# Volume per atom and density of crystals that contain germanium

This table holds volume per atom and density for 13 crystals that contain germanium. The calculations used PBE as implemented in VASP 6.6.1. The mean atomic mass is not a calculated result. It follows from the formula.

\begin{tabular}{lrrr}
\hline
crystal & volume per atom (Å³) & density (g/cm³) & mean atomic mass (u) \\
\hline
Sc4GeSe (I4/mmm) & 28.42 & 3.23 & 55 \\
Ge3Cl2 (P6/mmm) & 27.93 & 3.43 & 58 \\
Sc2GeTe2 (P-6m2) & 38.39 & 3.61 & 84 \\
VGe (zinc blende) & 22.13 & 4.64 & 62 \\
SiGe3Sn2 (I4/mmm) & 26.81 & 4.99 & 81 \\
CaGe3N (Pm) & 17.97 & 5.03 & 54 \\
Ge5Br (P-62m) & 21.49 & 5.71 & 74 \\
GeSnTe3 (R3c) & 32.78 & 5.82 & 115 \\
ZrTi3Ge8 (C222) & 16.79 & 6.72 & 68 \\
Ge3BiH4 (Pm-3m) & 13.20 & 6.78 & 54 \\
GeSn2 (I4/mmm) & 24.91 & 6.89 & 103 \\
CoGe3 (P4/mmm) & 16.20 & 7.09 & 69 \\
PtGe (rock salt) & 17.71 & 12.55 & 134 \\
\hline
\end{tabular}

The density and the volume per atom mostly run against each other: a higher density usually means a smaller volume per atom. GeSnTe3 and VGe break the trend. With 5.82 g/cm³, the density of GeSnTe3 is higher than the 4.64 g/cm³ of VGe. The volume per atom of GeSnTe3 is larger, though: 32.78 Å³ against 22.13 Å³. Why is GeSnTe3 denser than VGe when its volume per atom is larger? Its mean atomic mass is higher: 115 u against 62 u. Density is mean atomic mass over volume per atom. This also happens for GeSn2 and CaGe3N. GeSn2 has the higher density, 6.89 g/cm³ compared with 5.03 g/cm³. Still, the volume per atom of GeSn2 is larger, 24.91 Å³ compared with 17.97 Å³. The mean atomic mass of GeSn2 is 103 u, and that of CaGe3N is 54 u. This is why GeSn2 is denser despite its larger volume per atom. Density is mean atomic mass divided by volume per atom. The density is highest for PtGe, with 12.55 g/cm³, and lowest for Sc4GeSe, with 3.23 g/cm³. Compare Ge3BiH4 and GeSn2. Their density is almost the same, 6.78 g/cm³ and 6.89 g/cm³, but the volume per atom differs: 13.20 Å³ against 24.91 Å³.